This table records the surface energy, minimum direct gap, ionisation energy and electron affinity obtained for 10 films with (11-20) faces. All values were calculated with LDA in VASP 6.6.1.

| crystal | crystal structure | film | surface energy (J/m²) | minimum direct gap (eV) | ionisation energy (eV) | electron affinity (eV) |
|---|---|---|---|---|---|---|
| ZnCdSe2(11-20) | P3m1 | 8.1 Å | 0.4 | 1.740 | 5.987 | 4.247 |
| CdPbTeSe(11-20) | R3m | 8.5 Å | 0.4 | 1.190 | 4.923 | 4.097 |
| Zn5TeSe4(11-20) | R3m | 4.0 Å | 0.4 | 2.355 | 5.834 | 3.479 |
| Zn2TeSe(11-20) | P3m1 | 6.1 Å | 0.4 | 2.107 | 5.812 | 3.772 |
| MgSnTeS(11-20) | R3m | 10.1 Å | 0.5 | 0.544 | 4.688 | 4.144 |
| GaInAsN(11-20) | R3m | 7.4 Å | 0.8 | 0.619 | 5.238 | 4.708 |
| InCuO2(11-20) | P6_3/mmc | 8.2 Å | 1.1 | 0.347 | 4.873 | 4.541 |
| GaInN2(11-20) | P3m1 | 10.0 Å | 1.5 | 0.780 | 5.640 | 4.863 |
| LiGaO2(11-20) | R-3m | 8.7 Å | 1.9 | 2.677 | 6.232 | 3.593 |
| GaAlN2(11-20) | P3m1 | 9.4 Å | 2.3 | 2.400 | 6.057 | 3.657 |

Crystals with a larger minimum direct gap mostly had a higher ionisation energy as well. CdPbTeSe(11-20) and GaInAsN(11-20) did not follow this tendency. CdPbTeSe(11-20) had the larger minimum direct gap of the two (1.190 eV against 0.619 eV), but its ionisation energy of 4.923 eV was lower than the 5.238 eV of GaInAsN(11-20). Averaged over the 3 crystals that contain zinc, the ionisation energy was 5.878 eV. For the remaining crystals the mean was 5.379 eV. The calculated ionisation energy was highest for LiGaO2(11-20) (6.232 eV) and lowest for MgSnTeS(11-20) (4.688 eV).